### Exercise: surface energy, density of states near the Fermi level, work function and mean nearest-neighbour distance for films with (110) faces

The surface energy, density of states near the Fermi level, work function and mean nearest-neighbour distance of 11 films with (110) faces were calculated with PBE. The program was CP2K. The results are in the table.

```
crystal        crystal structure   film  surface energy (J/m²)  DOS within 0.2 eV of the Fermi level (states/eV per atom)  work function (eV)  mean nearest-neighbour distance (Å)
Pt(110)                      fcc  5.6 Å                  1.961                                                      2.000                5.51                                 2.71
Sc2ZnPt(110)             Heusler  4.6 Å                  1.167                                                      1.120                3.63                                 2.67
Ru(110)                      fcc  9.3 Å                  2.873                                                      1.400                4.38                                 2.59
NiW2(110)                 I4/mmm  9.0 Å                  2.771                                                      1.756                4.93                                 2.59
Al4Ni(110)                  I4/m  4.3 Å                  1.158                                                      0.714                4.39                                 2.55
TiSi(110)              rock salt  7.2 Å                  1.957                                                      0.921                4.48                                 2.51
Al2NiCu(110)              P4/mmm  6.1 Å                  1.288                                                      0.414                4.60                                 2.50
TiAlCoRh(110)               P4mm  6.4 Å                  1.750                                                      0.544                4.64                                 2.50
NiPtRu2(110)                P4mm  3.8 Å                  2.468                                                      1.580                5.13                                 2.48
LuTiN2(110)               P4/mmm  8.9 Å                  0.916                                                      0.244                2.23                                 2.16
WMoN(110)                 I4_1md  4.5 Å                  2.761                                                      0.992                4.23                                 1.97
```

The surface energy ranges from 0.916 J/m² for LuTiN2(110) to 2.873 J/m² for Ru(110). Sort the crystals by surface energy. The density of states near the Fermi level then mostly grows as well. So a higher surface energy tends to mean a higher density of states near the Fermi level. The trend has exceptions. One is Ru(110). Its surface energy is 2.873 J/m², above the 1.961 J/m² of Pt(110). But its density of states near the Fermi level, 1.400 states/eV per atom, is lower than the 2.000 states/eV per atom of Pt(110). NiW2(110) and WMoN(110) have nearly the same surface energy, 2.771 J/m² and 2.761 J/m². Their density of states near the Fermi level differs clearly: 1.756 states/eV per atom against 0.992 states/eV per atom.